Volume per atom, maximum atomic spin moment and band gap on the k-point mesh across crystals of space group R-3c

This table covers 12 crystals of space group R-3c. It shows volume per atom, maximum atomic spin moment and band gap on the k-point mesh. These were computed with PBE+U, using VASP. Zero stands for any gap under 0.1 eV. Note on the mass column: it is taken from the formula, not from the calculations.

| crystal | volume per atom (Å³) | max. spin moment of an atom (μB) | gap on the k-point mesh (eV) | mean atomic mass (u) |
|---|---|---|---|---|
| Mg4MnO6 | 10.4 | 3.0 | 2.59 | 22.56 |
| Ca3MnZnO6 | 11.9 | 3.0 | 2.40 | 30.60 |
| Ca3FeCoO6 | 12.1 | 4.2 | 0.56 | 30.09 |
| Ca3CrInO6 | 12.7 | 2.9 | 2.54 | 34.82 |
| Sr3CrRhO6 | 13.6 | 3.0 | 1.85 | 46.71 |
| Sr3CrInO6 | 14.3 | 2.9 | 2.51 | 47.79 |
| Sr3InFeO6 | 14.4 | 4.2 | 2.34 | 48.14 |
| Ba3FeRuO6 | 15.7 | 3.8 | 0.00 | 60.45 |
| EuRh3Ge7 | 17.6 | 6.7 | 0.00 | 88.10 |
| EuIr3Ge7 | 17.7 | 6.7 | 0.00 | 112.46 |
| EuAl7Au3 | 18.7 | 6.7 | 0.00 | 84.70 |
| Gd2Zn3Au6 | 19.9 | 7.0 | 0.00 | 153.86 |

Split the table in two. The 8 crystals that contain oxygen have a mean band gap on the k-point mesh of 1.85 eV. The rest have a mean of 0.00 eV. Maximum atomic spin moment and band gap on the k-point mesh tend to move in opposite directions. Where the maximum atomic spin moment is larger, the band gap on the k-point mesh is usually smaller. The tendency does not hold for Mg4MnO6 and Sr3CrInO6. The maximum atomic spin moment is 3.0 μB for Mg4MnO6 and 2.9 μB for Sr3CrInO6. The band gap on the k-point mesh is 2.59 eV for Mg4MnO6 and 2.51 eV for Sr3CrInO6, so larger for Mg4MnO6. These results say nothing about whether each crystal can be made. Some of them exist only on paper.